We calculated the transverse speed of sound, shear modulus, longitudinal speed of sound and density of 19 crystals that contain sulfur with PBEsol in VASP 6.6.1. The results are collected in the table.

```json
[
  {"crystal": "ZnSn3S4", "structure": "Pm-3m", "transverse speed of sound (km/s)": 2.3, "shear modulus (GPa)": 28.46, "longitudinal speed of sound (km/s)": 4.43, "density (g/cm³)": 5.228},
  {"crystal": "Cd3HgSe2S2", "structure": "Pmm2", "transverse speed of sound (km/s)": 1.6, "shear modulus (GPa)": 15.92, "longitudinal speed of sound (km/s)": 3.63, "density (g/cm³)": 5.918},
  {"crystal": "ScS", "structure": "NiAs type", "transverse speed of sound (km/s)": 4.3, "shear modulus (GPa)": 67.63, "longitudinal speed of sound (km/s)": 7.36, "density (g/cm³)": 3.673},
  {"crystal": "SmS", "structure": "rock salt", "transverse speed of sound (km/s)": 2.7, "shear modulus (GPa)": 47.43, "longitudinal speed of sound (km/s)": 4.46, "density (g/cm³)": 6.583},
  {"crystal": "Cd4Te3S", "structure": "Pmm2", "transverse speed of sound (km/s)": 1.6, "shear modulus (GPa)": 14.78, "longitudinal speed of sound (km/s)": 3.38, "density (g/cm³)": 5.677},
  {"crystal": "Pb4SeS3", "structure": "Pmmm", "transverse speed of sound (km/s)": 2.0, "shear modulus (GPa)": 32.19, "longitudinal speed of sound (km/s)": 3.58, "density (g/cm³)": 7.897},
  {"crystal": "GaHgSbS", "structure": "R3m", "transverse speed of sound (km/s)": 1.9, "shear modulus (GPa)": 24.02, "longitudinal speed of sound (km/s)": 3.61, "density (g/cm³)": 6.512},
  {"crystal": "Zn3Cd3SeS5", "structure": "P3m1", "transverse speed of sound (km/s)": 2.2, "shear modulus (GPa)": 22.53, "longitudinal speed of sound (km/s)": 4.50, "density (g/cm³)": 4.758},
  {"crystal": "Cs2PdPt2S4", "structure": "C2/m", "transverse speed of sound (km/s)": 1.3, "shear modulus (GPa)": 9.94, "longitudinal speed of sound (km/s)": 2.44, "density (g/cm³)": 6.255},
  {"crystal": "In2Se2S", "structure": "Cm", "transverse speed of sound (km/s)": 1.6, "shear modulus (GPa)": 12.58, "longitudinal speed of sound (km/s)": 2.85, "density (g/cm³)": 5.050},
  {"crystal": "AlInS3", "structure": "P6_3/mmc", "transverse speed of sound (km/s)": 2.9, "shear modulus (GPa)": 32.45, "longitudinal speed of sound (km/s)": 5.76, "density (g/cm³)": 3.872},
  {"crystal": "K2Y2SO3", "structure": "Pm", "transverse speed of sound (km/s)": 3.1, "shear modulus (GPa)": 35.75, "longitudinal speed of sound (km/s)": 5.41, "density (g/cm³)": 3.804},
  {"crystal": "Cu2ZnSnS4", "structure": "I-42m", "transverse speed of sound (km/s)": 2.5, "shear modulus (GPa)": 30.42, "longitudinal speed of sound (km/s)": 5.06, "density (g/cm³)": 4.693},
  {"crystal": "Ag3SCl", "structure": "R3", "transverse speed of sound (km/s)": 1.5, "shear modulus (GPa)": 13.97, "longitudinal speed of sound (km/s)": 3.51, "density (g/cm³)": 6.351},
  {"crystal": "LiScS2", "structure": "R-3m", "transverse speed of sound (km/s)": 3.8, "shear modulus (GPa)": 40.06, "longitudinal speed of sound (km/s)": 6.37, "density (g/cm³)": 2.786},
  {"crystal": "Zn4TeSe2S", "structure": "Pm", "transverse speed of sound (km/s)": 2.3, "shear modulus (GPa)": 27.64, "longitudinal speed of sound (km/s)": 4.35, "density (g/cm³)": 5.247},
  {"crystal": "SrHfS3", "structure": "cubic perovskite", "transverse speed of sound (km/s)": 2.8, "shear modulus (GPa)": 40.90, "longitudinal speed of sound (km/s)": 5.21, "density (g/cm³)": 5.075},
  {"crystal": "ScInAg2S4", "structure": "P2/m", "transverse speed of sound (km/s)": 1.5, "shear modulus (GPa)": 10.57, "longitudinal speed of sound (km/s)": 3.76, "density (g/cm³)": 4.557},
  {"crystal": "Mg2Zn4Te3S3", "structure": "Cm", "transverse speed of sound (km/s)": 2.2, "shear modulus (GPa)": 20.94, "longitudinal speed of sound (km/s)": 4.30, "density (g/cm³)": 4.411}
]
```

- The highest density belongs to Pb4SeS3 (7.897 g/cm³). The lowest belongs to LiScS2 (2.786 g/cm³).
- In general, the longitudinal speed of sound is lower where the density is higher.
- The tendency fails for SmS and In2Se2S. Although SmS has the higher density, 6.583 g/cm³ against 5.050 g/cm³, its longitudinal speed of sound of 4.46 km/s is higher than the 2.85 km/s of In2Se2S.
- The density hardly distinguishes In2Se2S from SrHfS3, at 5.050 g/cm³ and 5.075 g/cm³. The longitudinal speed of sound, at 2.85 km/s and 5.21 km/s, does.

Some of these crystals exist only on paper, and calculations of this kind do not show which of them can be made.